We use VASP to calculate, with r2SCAN+rVV10, the band gap and net spin moment per atom of 7 crystals that contain phosphorus. The table collects the results. The calculations start from crystal structures that rev-vdW-DF2 has already relaxed. The formula fixes the mean atomic mass, so no calculation enters it.

```
crystal             band gap (eV)  mean atomic mass (u)  net moment per atom (μB)
MoPI (P-6m2)                 0.00                 84.61                      0.39
NiGeP2Se6 (C2)               0.47                 66.71                      0.20
Mn2As3P2Cl3 (P31m)           0.00                 50.29                      0.89
Co2PF (R3m)                  0.00                 41.96                      0.66
CrPCl (P3m1)                 0.57                 39.47                      0.67
NiPS3 (C2/m)                 1.32                 37.17                      0.00
FePS3 (C2/m)                 0.81                 36.60                      0.00
```

On the whole, the crystals with the larger band gap have the lower mean atomic mass. The tendency fails for NiGeP2Se6 against Co2PF: the band gap of NiGeP2Se6 is larger (0.47 eV versus 0.00 eV), and still its mean atomic mass is higher (66.71 u versus 41.96 u).